Below are 8 crystals of space group P3m1 with their elastic constant C11 and shear modulus, each calculated with PBEsol using VASP.

| crystal | C11 (GPa) | shear modulus (GPa) |
|---|---|---|
| LaYS3 | 103.1 | 18.56 |
| MgZn2CdSe4 | 81.9 | 19.50 |
| In6Sb3As2P | 85.6 | 23.60 |
| MgSnPbSe3 | 91.0 | 28.97 |
| MgZn8CdO10 | 189.8 | 37.10 |
| Al2GaAsP2 | 149.8 | 45.39 |
| AlGa2AsP2 | 151.2 | 47.44 |
| Sc3Al2InN6 | 423.3 | 144.04 |

Crystals with a higher shear modulus mostly have a higher elastic constant C11 as well, though the trend is not strict. The trend does not hold for In6Sb3As2P and LaYS3. With 23.60 GPa against 18.56 GPa, In6Sb3As2P has the higher shear modulus, and still its elastic constant C11, at 85.6 GPa, is lower than that of LaYS3, at 103.1 GPa. The shear modulus is highest for Sc3Al2InN6, with 144.04 GPa, and lowest for LaYS3, with 18.56 GPa. Crystals that contain aluminium, 3 in this table, average 78.96 GPa in shear modulus, while the others average 25.55 GPa.